For 6 crystals of space group P6_3mc that contain selenium I computed lattice parameter a and bulk modulus at the rVV10 level in the unnamed plane-wave code. The table gives the values.

```
crystal   a (Å)  bulk modulus (GPa)
In2SeS   4.0272               29.20
GaInSe2  3.9737               29.03
ZrTeSe   3.8514               33.50
NiSe2    3.6044               55.52
MoTeSe   3.4773               45.62
WTeSe    3.4724               46.62
```

In most cases a larger lattice parameter a goes along with a lower bulk modulus. This does not hold for In2SeS and GaInSe2. Although In2SeS has the larger lattice parameter a (4.0272 Å against 3.9737 Å), its bulk modulus of 29.20 GPa is higher than that of GaInSe2, 29.03 GPa. The largest value of bulk modulus in this set, 55.52 GPa, is that of NiSe2. The smallest, 29.03 GPa, is that of GaInSe2.